### Properties of films that contain cobalt: density of states near the Fermi level, net spin moment per atom and work function

The table below gives the density of states near the Fermi level, net spin moment per atom and work function of 8 films that contain cobalt, all calculated with PW91 in SIESTA 5.4.2. The geometries were taken from an earlier relaxation with PBEsol.

<table>
<tr><th>crystal</th><th>crystal structure</th><th>film</th><th>DOS within 0.2 eV of the Fermi level (states/eV per atom)</th><th>net moment per atom (μB)</th><th>work function (eV)</th></tr>
<tr><td>CoNiPt2(110)</td><td>Pmmm</td><td>4.3 Å</td><td>1.50</td><td>0.9</td><td>5.3</td></tr>
<tr><td>CoIr2(0001)</td><td>CdI2 type</td><td>19.1 Å</td><td>1.26</td><td>0.6</td><td>5.3</td></tr>
<tr><td>FeCoNi2(110)</td><td>Pmmm</td><td>4.0 Å</td><td>1.01</td><td>1.5</td><td>4.9</td></tr>
<tr><td>FeCo2(0001)</td><td>–</td><td>12 Å, Co at the surface</td><td>1.19</td><td>2.0</td><td>4.9</td></tr>
<tr><td>InFeCo2(110)</td><td>Heusler</td><td>4.2 Å</td><td>1.22</td><td>1.4</td><td>4.4</td></tr>
<tr><td>CoNiPd(11-20)</td><td>–</td><td>8 Å, Pd at the surface</td><td>1.16</td><td>1.0</td><td>4.2</td></tr>
<tr><td>CoCuAg2(010)</td><td>C2/m</td><td>8.0 Å</td><td>0.79</td><td>0.4</td><td>4.1</td></tr>
<tr><td>BaCo2As2(101)</td><td>I4/mmm</td><td>3.7 Å</td><td>1.02</td><td>0.4</td><td>3.9</td></tr>
</table>

A higher density of states near the Fermi level generally goes with a larger work function in this table, with some exceptions. Compared with FeCoNi2(110), CoNiPd(11-20) has the higher density of states near the Fermi level (1.16 states/eV per atom against 1.01 states/eV per atom) and yet the smaller work function (4.2 eV against 4.9 eV). The densities of states near the Fermi level of FeCoNi2(110) and BaCo2As2(101), 1.01 states/eV per atom and 1.02 states/eV per atom, are nearly equal, whereas their work functions, 4.9 eV and 3.9 eV, are distinctly apart.